In the table that follows, each of 12 crystals of three elements is listed with its mean nearest-neighbour distance and maximum zone-centre phonon frequency without LO shift, as calculated in UPET with PET-OMAD-S.

| crystal | mean nearest-neighbour distance (Å) | max. phonon at Γ, no LO shift (cm⁻¹) |
|---|---|---|
| GeBiTe2 (R-3m) | 3.0129 | 130.2 |
| TaW6Mo (P2/m) | 2.7227 | 224.9 |
| HfSiSe (P4/nmm) | 2.6616 | 331.7 |
| Al2GaSb3 (P3m1) | 2.6542 | 321.6 |
| AlGa4Sb5 (I-4m2) | 2.6483 | 326.8 |
| Al2BiAs (R3m) | 2.5385 | 338.5 |
| Al2NiCu (R3m) | 2.4648 | 358.0 |
| Cu3AsP (P-6m2) | 2.2388 | 425.6 |
| NaScO2 (R-3m) | 2.1991 | 520.1 |
| TaNbB2 (Amm2) | 2.1368 | 596.9 |
| WMoO4 (Cmmm) | 1.9641 | 758.7 |
| W2TeO9 (Cmmm) | 1.9077 | 951.9 |

Of all the crystals in the table, GeBiTe2 has the largest mean nearest-neighbour distance, 3.0129 Å, and W2TeO9 the smallest, 1.9077 Å. Broadly speaking, the crystals with a higher maximum zone-centre phonon frequency without LO shift are those with a smaller mean nearest-neighbour distance, though the link is a tendency rather than a rule. One exception is HfSiSe compared with Al2GaSb3. Its maximum zone-centre phonon frequency without LO shift of 331.7 cm⁻¹ exceeds the 321.6 cm⁻¹ of Al2GaSb3, while its mean nearest-neighbour distance of 2.6616 Å is larger than the 2.6542 Å of Al2GaSb3.